**Crystals that contain hydrogen: calculated mean nearest-neighbour distance, band gap and density**

We calculated the mean nearest-neighbour distance, band gap and density of 16 crystals that contain hydrogen using r2SCAN+D3(BJ) as implemented in the unnamed code, and the results are collected in the following table. Unlike the other columns, the mean atomic mass was obtained from the formula rather than from the calculations.

```
crystal     structure  mean atomic mass (u)  mean nearest-neighbour distance (Å)  band gap (eV)  density (g/cm³)
SiH9C3Cl       P2_1/m                  7.76                               1.2182          6.474            1.188
HC               Pbca                  6.51                               1.0830          4.654            1.167
H5C4SNO4          P-1                 10.88                               1.2052          3.940            1.837
H4C5           P2_1/c                  7.12                               1.1199          3.213            1.291
H2C4SN         P2_1/c                 12.02                               1.2641          3.089            1.736
H8C9O          P2_1/c                  7.34                               1.1682          2.955            1.394
H8C9S          P2_1/c                  8.23                               1.1909          2.857            1.399
H8SeC9         P2_1/c                 10.84                               1.1990          2.701            1.754
H2C11OF4          P-1                 12.56                               1.2772          1.931            1.987
H4C8N             P-1                  8.78                               1.1695          1.528            1.444
H2C5S2BrN2     P2_1/c                 19.51                               1.3488          1.412            2.162
H2C3S2         P2_1/c                 14.60                               1.3067          1.410            1.789
H3C4S2NO          P-1                 13.20                               1.2939          1.291            1.796
H3Se2C4NO         P-1                 21.73                               1.3201          0.843            2.763
Te2H3C4NO         P-1                 30.57                               1.3646          0.000            3.494
H2C6S2I2O         P-1                 31.38                               1.4256          0.000            3.091
```

In general, a higher mean atomic mass goes along with a smaller band gap in this set. For H5C4SNO4 and H8C9O the tendency does not hold. With 10.88 u, the mean atomic mass of H5C4SNO4 is higher than the 7.34 u of H8C9O, yet its band gap, 3.940 eV, is larger than 2.955 eV. A further exception concerns H2C4SN and H4C8N: although H2C4SN has the higher mean atomic mass (12.02 u against 8.78 u), its band gap of 3.089 eV is larger than the 1.528 eV found for H4C8N.